# Computed surface energy and density of states near the Fermi level for a set of films that contain tantalum

We report the surface energy and density of states near the Fermi level of 18 films that contain tantalum. Every value results from a calculation with PBE in VASP 6.6.1.

```
crystal          crystal structure    film  surface energy (J/m²)  DOS within 0.2 eV of the Fermi level (states/eV per atom)
TaNb2(001)                    Fmmm   7.0 Å                   2.04                                                        1.2
TaW2(010)                     Fmmm   4.6 Å                   2.92                                                        1.2
Cs2TaCl6(111)                Fm-3m  12.3 Å                   0.06                                                        1.0
LiZrTa(10-10)             P6_3/mmc   8.2 Å                   1.32                                                        0.9
Sc2Ta2GaAs(110)               F222   4.5 Å                   1.50                                                        0.9
TaNbC(11-20)                  P3m1   4.7 Å                   3.15                                                        0.8
TaVN(100)                   P4/nmm   4.6 Å                   2.87                                                        0.8
TaIrSi(010)                   Pnma   5.7 Å                   2.79                                                        0.7
Ta2AsP(010)                   Imm2   8.5 Å                   2.55                                                        0.7
Ta3Mo3N4(110)                 P4mm   8.6 Å                   2.00                                                        0.6
TaSi2(0001)                 P6_222  19.8 Å                   2.35                                                        0.6
Ta2Ga3(100)                   P4/m  22.4 Å                   1.48                                                        0.5
TaVC2(11-20)                  R-3m   9.2 Å                   3.11                                                        0.5
TaN(11-20)                 WC type  10.3 Å                   3.08                                                        0.4
HfTa2O6(10-10)               P-3m1   9.4 Å                   0.64                                                        0.4
TiTaSi4(010)                P2_1/m   7.2 Å                   1.41                                                        0.4
HfTa2V2C5(010)                Imm2   6.6 Å                   1.36                                                        0.4
Ta3CN2(010)                   Amm2  18.4 Å                   3.04                                                        0.3
```

TaNbC(11-20) has the highest surface energy in the table (3.15 J/m²), and Cs2TaCl6(111) has the lowest surface energy (0.06 J/m²). The density of states near the Fermi level and the surface energy show no clear relation in this table. The 4 crystals that contain nitrogen have a mean surface energy of 2.75 J/m², and the remaining ones a mean surface energy of 1.91 J/m².